Below are mean nearest-neighbour distance, formation energy and band gap of 7 crystals that contain sulfur. All values were calculated with revPBE+D3 in GPAW 26.7.0.

```
crystal  structure  mean nearest-neighbour distance (Å)  formation energy (eV/atom)  band gap (eV)
Hg4SeS3       P3m1                                2.560                     -0.1364            0.0
AgAsS2        R-3m                                2.630                     -0.1849            0.3
AgBiS2        R-3m                                2.803                     -0.3545            0.6
Cd4SeS3       P3m1                                2.538                     -0.7146            1.0
GaSBr         Pmmn                                2.476                     -0.8044            1.5
Zn4SeS3       P3m1                                2.335                     -0.8661            1.8
ZnS       wurtzite                                2.320                     -0.9290            2.4
```

Band gap spans from 0.0 eV for Hg4SeS3 to 2.4 eV for ZnS. The ranking by band gap is the ranking by formation energy reversed, entry for entry. Band gap decreases steadily down the group (Zn4SeS3 1.8 eV, Cd4SeS3 1.0 eV, Hg4SeS3 0.0 eV). Band gaps from revPBE+D3 are usually smaller than measured ones.